Calculated surface energy and density of states near the Fermi level of films that contain lanthanum

Calculated values of surface energy and density of states near the Fermi level are given below for 12 films that contain lanthanum. All calculations were performed with PBEsol in VASP.

```
crystal        crystal structure    film  surface energy (J/m²)  DOS within 0.2 eV of the Fermi level (states/eV per atom)
LaS(001)               rock salt  14.5 Å                    0.7                                                      0.440
LaSi2(100)              I4_1/amd  10.7 Å                    1.2                                                      0.524
LaAu2(10-11)              P6/mmm   5.4 Å                    0.9                                                      0.636
LaRu2Si2(100)             I4/mmm   6.3 Å                    2.2                                                      0.665
LaTl3(111)            Cu3Au type  11.1 Å                    0.7                                                      0.712
LaInPt(10-10)              P-62m   6.6 Å                    1.2                                                      0.823
LaAl4Co(001)                Pmma   6.9 Å                    1.3                                                      0.897
LaRu2As2(100)             I4/mmm   4.2 Å                    1.4                                                      0.933
LaSn2(100)                  Cmmm   6.8 Å                    1.0                                                      0.942
LaMnSi(100)               P4/nmm   6.0 Å                    1.4                                                      0.970
La3Mg(111)            Cu3Au type  11.6 Å                    0.8                                                      1.452
La2Bi(100)                I4/mmm   4.6 Å                    0.9                                                      1.984
```

A mean surface energy of 1.6 J/m² is found for the 3 crystals that contain silicon. For the others, the mean is 1.0 J/m². The surface energy and the density of states near the Fermi level do not appear to be related in any clear way here.